I calculated the volume per atom and density of 10 elemental crystals with PBE in VASP 6.6.1, and the table below lists the results.

| crystal | structure | volume per atom (Å³) | density (g/cm³) |
|---|---|---|---|
| Mo | C2/m | 16 | 9.66 |
| Al | R-3c | 18 | 2.55 |
| Si | I4/mcm | 18 | 2.55 |
| Hf | Cmcm | 24 | 12.46 |
| Sc | Cmcm | 25 | 3.02 |
| Ge | P6mm | 28 | 4.29 |
| Se | Pmmm | 29 | 4.57 |
| N | P1 | 29 | 0.80 |
| Te | Fmmm | 32 | 6.57 |
| Te | R-3m | 33 | 6.45 |

There is no clear tendency linking the volume per atom to the density among these crystals. For the density I divide the mean atomic mass (in u) by the volume per atom (in Å³). The factor 1.6605 converts the result to g/cm³. The volume per atom ranges from 16 Å³ for Mo to 33 Å³ for Te (R-3m).

PBE tends to give slightly larger volumes than measured, and therefore slightly low densities.